## Crystals of space group P4/mmm: volume per atom and density

For 8 crystals of space group P4/mmm, volume per atom and density were calculated with PBE using VASP. The results are given below. Mean atomic masses are derived from the formulas, not from the calculations.

| crystal | volume per atom (Å³) | density (g/cm³) | mean atomic mass (u) |
|---|---|---|---|
| TiMoSi6 | 14.15 | 4.58 | 39.04 |
| LaBe2 | 32.83 | 2.65 | 52.31 |
| ScSbSe3 | 26.33 | 5.09 | 80.73 |
| LiHgS | 22.72 | 5.84 | 79.86 |
| Cd4SeS3 | 21.15 | 6.13 | 78.10 |
| HfTi4Si | 19.41 | 5.68 | 66.34 |
| K3Ta2H9 | 14.17 | 4.09 | 34.88 |
| Al4Fe3Co | 11.80 | 5.88 | 41.80 |

The volume per atom ranges from 11.80 Å³ for Al4Fe3Co to 32.83 Å³ for LaBe2. Where the volume per atom is larger, the mean atomic mass is usually higher too. LaBe2 and LiHgS do not follow this tendency. LaBe2 has the larger volume per atom (32.83 Å³ against 22.72 Å³), but its mean atomic mass is lower (52.31 u against 79.86 u). A second exception is K3Ta2H9 against Al4Fe3Co: the volume per atom of K3Ta2H9 is larger (14.17 Å³ against 11.80 Å³), yet its mean atomic mass is lower (34.88 u against 41.80 u).